Here we compare 20 crystals of space group Pmmm that contain oxygen by their band gaps. The values are not measured but calculated, with LAK in VASP 6.6.1. The crystal structures had been relaxed beforehand with another method, PBEsol. Unlike the other columns, the mean atomic mass was not calculated but taken from the formula.

\begin{tabular}{lrr}
\hline
crystal & band gap (eV) & mean atomic mass (u) \\
\hline
HfWO4 & 0.000 & 71.1 \\
BaZrHfPbO6 & 4.090 & 71.0 \\
HfSnO4 & 2.997 & 60.2 \\
BaSrZrHfO6 & 4.156 & 59.1 \\
ZrHfO4 & 4.231 & 55.6 \\
HfSn3O8 & 2.689 & 55.2 \\
Ba2CeCu3O7 & 0.000 & 55.2 \\
HfTiO4 & 2.396 & 48.4 \\
GeSn3O8 & 1.857 & 46.4 \\
TiTaNb2O8 & 0.000 & 45.2 \\
HfTiNb2O8 & 0.000 & 45.0 \\
SrMgHfTiO6 & 2.899 & 43.4 \\
KNaTaNbO6 & 2.479 & 43.2 \\
ZnCu3O4 & 0.000 & 40.0 \\
TiNb2MoO8 & 0.000 & 38.1 \\
TiNb2VO8 & 0.000 & 34.4 \\
Ti2NbVO8 & 0.000 & 30.6 \\
Mg2ZnCuO4 & 0.000 & 30.2 \\
Mg3ZnO4 & 3.991 & 25.3 \\
Si3GeO8 & 5.115 & 23.7 \\
\hline
\end{tabular}

The mean atomic mass of ZrHfO4 (55.6 u) is close to that of Ba2CeCu3O7 (55.2 u). Their band gap, however, differs clearly: 4.231 eV against 0.000 eV. Knowing the mean atomic mass of a crystal in this table tells us little about its band gap. The 3 crystals that contain zirconium have a mean band gap of 4.159 eV, the others one of 1.437 eV.